The table below covers 9 crystals that contain bismuth. The mean nearest-neighbour distance and density of states near the Fermi level in it were calculated with WC, using GPAW 26.7.0.

```
crystal             mean nearest-neighbour distance (Å)  DOS within 0.2 eV of the Fermi level (states/eV per atom)
BaPbBi2 (P4/mmm)                                 3.5687                                                       0.67
LaBi3 (Cu3Au type)                               3.4955                                                       0.56
CaPbBi2 (P4/mmm)                                 3.4344                                                       0.59
LiBi (P4/mmm)                                    3.1694                                                       0.32
RbMnBi (P4/nmm)                                  3.1120                                                       0.69
LuBi (rock salt)                                 3.0695                                                       0.15
InBi (zinc blende)                               2.9021                                                       0.09
AuBi (NiAs type)                                 2.8866                                                       0.39
Bi2TeO2 (I4/mmm)                                 2.5482                                                       0.05
```

The mean nearest-neighbour distance spans from 2.5482 Å for Bi2TeO2 up to 3.5687 Å for BaPbBi2. So mean nearest-neighbour distance and density of states near the Fermi level tend to rise together, and a larger mean nearest-neighbour distance generally means a higher density of states near the Fermi level.

Against the trend, LaBi3 has a larger mean nearest-neighbour distance than RbMnBi, 3.4955 Å against 3.1120 Å, and a density of states near the Fermi level that is lower, 0.56 states/eV per atom against 0.69 states/eV per atom. Likewise for LuBi and AuBi: LuBi comes with the larger mean nearest-neighbour distance (3.0695 Å versus 2.8866 Å), and still the density of states near the Fermi level of LuBi is lower than that of AuBi, 0.15 states/eV per atom as opposed to 0.39 states/eV per atom.